### Calculated elastic constant C13, elastic constant C11, volume per atom and elastic constant C33 of crystals that contain oxygen

Calculated values (PET-OMAD-S, UPET) of the elastic constant C13, elastic constant C11, volume per atom and elastic constant C33 are tabulated for 7 crystals that contain oxygen.

| crystal | C13 (GPa) | C11 (GPa) | volume per atom (Å³) | C33 (GPa) |
|---|---|---|---|---|
| WMoCO (P3m1) | 248.6 | 265.00 | 11.89 | 486.5 |
| OsO2 (rutile) | 217.9 | 307.91 | 10.51 | 618.5 |
| TiO2 (I4_1/amd) | 148.4 | 359.59 | 11.29 | 196.8 |
| In2O3 (R-3c) | 110.8 | 275.49 | 12.78 | 196.5 |
| SbAsO4 (I4_1/a) | 94.2 | 175.23 | 12.22 | 171.8 |
| CaTa2O6 (P-31m) | 57.6 | 260.98 | 13.17 | 104.6 |
| NaInO2 (R-3m) | 39.5 | 216.24 | 12.48 | 137.2 |

CaTa2O6 has the largest volume per atom (13.17 Å³) and OsO2 the smallest volume per atom (10.51 Å³). A higher elastic constant C33 tends to go with a smaller volume per atom, though not in every case. An exception is WMoCO: its elastic constant C33 is higher than that of TiO2 (486.5 GPa against 196.8 GPa), yet its volume per atom is larger (11.89 Å³ against 11.29 Å³).